# Crystals of space group Imma that contain fluorine: calculated lattice parameter a and lattice parameter b

Using VASP 6.6.1 with PBE+U, I obtained lattice parameter a and lattice parameter b for 12 crystals of space group Imma that contain fluorine. These are listed in the table. I derived the mean atomic mass from each formula. It is not a calculated result.

```
crystal    mean atomic mass (u)  a (Å)  b (Å)
CsCdFeF6                  46.13   7.76   7.82
KMgFeF6                   25.92   7.23   7.45
CsCo2F5                   43.22   6.73   7.60
GaTl2CoF7                 60.95   7.76  10.77
CsMgFeF6                  36.34   7.36   7.49
CsVZnF6                   40.36   7.42   7.63
MnInAg2F7                 47.13   7.78  11.11
RbMn2F5                   36.29   6.48   7.77
Li2VZnF7                  23.93   7.44  10.50
RbMgFeF6                  31.07   7.29   7.46
RbMnAgF6                  40.25   7.49   7.78
MnFeAg2F7                 41.77   7.61  10.77
```

The lattice parameter b and the lattice parameter a tend to rise together: a larger lattice parameter b usually comes with a larger lattice parameter a. An exception is RbMn2F5: its lattice parameter b (7.77 Å) is larger than that of CsMgFeF6 (7.49 Å), yet its lattice parameter a (6.48 Å) is smaller than that of CsMgFeF6 (7.36 Å). For the series KMgFeF6 7.45 Å, RbMgFeF6 7.46 Å, CsMgFeF6 7.49 Å, in which one element moves down its group, I find that the lattice parameter b increases steadily.